### Crystals that contain silicon, calculated densities of states near the Fermi level

The table below lists densities of states near the Fermi level for 19 crystals that contain silicon, calculated with revPBE in VASP. Before the calculations, each structure was relaxed with PBEsol. The mean atomic mass needs no calculation. It is fixed by the formula.

```
crystal            DOS within 0.2 eV of the Fermi level (states/eV per atom)  mean atomic mass (u)
VSiC2 (P6_3mc)                                                          0.53                    26
Si4GeC3 (Cm)                                                            0.11                    28
TiSi2 (Cmcm)                                                            0.26                    35
MoSiC2 (P6_3mc)                                                         0.43                    37
TiNbSi4 (F222)                                                          0.26                    42
NbSi2 (P6_222)                                                          0.39                    50
YFe2Si2 (I4/mmm)                                                        0.92                    51
CoAgSi2 (Pmc2_1)                                                        0.37                    56
Ti2NiPtSi4 (Pm)                                                         0.43                    58
VReSi4 (C2/m)                                                           0.15                    58
WSiC2 (P6_3mc)                                                          0.45                    59
LaMn2Si2 (I4/mmm)                                                       0.59                    61
HfTiSi2 (Pmn2_1)                                                        0.27                    71
HfTiSi2Ge2 (C2)                                                         0.34                    71
LaMnSi (P4/nmm)                                                         0.71                    74
TaSi2 (P6_422)                                                          0.37                    79
CoPtSiGe (P2_1)                                                         0.38                    89
WSiGe (Cmmm)                                                            0.17                    95
YRe2SiC (Cmcm)                                                          0.43                   100
```

- Across these crystals, density of states near the Fermi level and mean atomic mass vary without a clear connection.
- Values of density of states near the Fermi level range from 0.11 states/eV per atom for Si4GeC3 to 0.92 states/eV per atom for YFe2Si2.
- The 4 entries that contain germanium have an average density of states near the Fermi level of 0.25 states/eV per atom, compared with 0.44 states/eV per atom for all other entries.